**Calculated minimum direct gap and effective electron mass of crystals of space group I4/m**

The table below lists the minimum direct gap and effective electron mass of 12 crystals of space group I4/m, calculated with PBE in SIESTA. The calculations start from structures that had been relaxed beforehand with PBEsol.

| crystal | minimum direct gap (eV) | electron mass (mₑ) |
|---|---|---|
| ZrHfPb2O6 | 2.298 | 0.30 |
| HfSnPb2O6 | 2.440 | 0.31 |
| Cs5Br4Cl | 4.606 | 0.36 |
| Lu2YAlO6 | 3.057 | 0.37 |
| Sr2HfSnO6 | 4.197 | 0.39 |
| HfGeO3 | 1.903 | 0.44 |
| Sr2ZrSnO6 | 4.002 | 0.50 |
| Lu2AlBiO6 | 2.130 | 0.56 |
| La2ScAlO6 | 3.540 | 0.68 |
| Sr2ZrTiO6 | 2.735 | 0.75 |
| Ba2CaWO6 | 2.957 | 0.84 |
| Lu2ScAlO6 | 3.638 | 0.91 |

No clear connection between the minimum direct gap and the effective electron mass can be seen among these crystals. At 4.606 eV, the minimum direct gap of Cs5Br4Cl is the largest listed here. The smallest value, 1.903 eV, is that of HfGeO3.